The table below gives the lattice parameter c and elastic constant C13 for 18 crystals of space group I-42d that contain sulfur. All values were obtained from PBEsol calculations carried out in VASP.

| crystal | c (Å) | C13 (GPa) |
|---|---|---|
| Mg2TeS | 11.9424 | 41.03 |
| Cd2SeS | 11.9091 | 50.83 |
| TlAgS2 | 11.6640 | 52.42 |
| MgCdS2 | 11.5106 | 53.35 |
| InAgS2 | 11.3394 | 56.77 |
| Ga2SiS | 11.1885 | 48.45 |
| CuInS2 | 11.0533 | 65.75 |
| ZrS2 | 10.6356 | 9.95 |
| AgGaS2 | 10.4867 | 62.64 |
| LiGaS2 | 10.2161 | 41.80 |
| ZnBeS2 | 10.0718 | 66.04 |
| Be2SeS | 9.9668 | 59.36 |
| TiS2 | 9.9564 | 13.21 |
| GeS2 | 9.0112 | 23.25 |
| NaGaS2 | 8.9460 | 31.69 |
| KGaS2 | 8.3401 | 23.43 |
| B2CS | 8.1736 | 107.99 |
| LiBS2 | 8.0502 | 60.02 |

The lattice parameter c and the elastic constant C13 vary largely independently of one another in the present data. Of all entries, the elastic constant C13 is highest for B2CS, at 107.99 GPa, and lowest for ZrS2, at 9.95 GPa. Each step down the group in the series LiGaS2 41.80 GPa, NaGaS2 31.69 GPa, KGaS2 23.43 GPa is accompanied by a decrease in the elastic constant C13.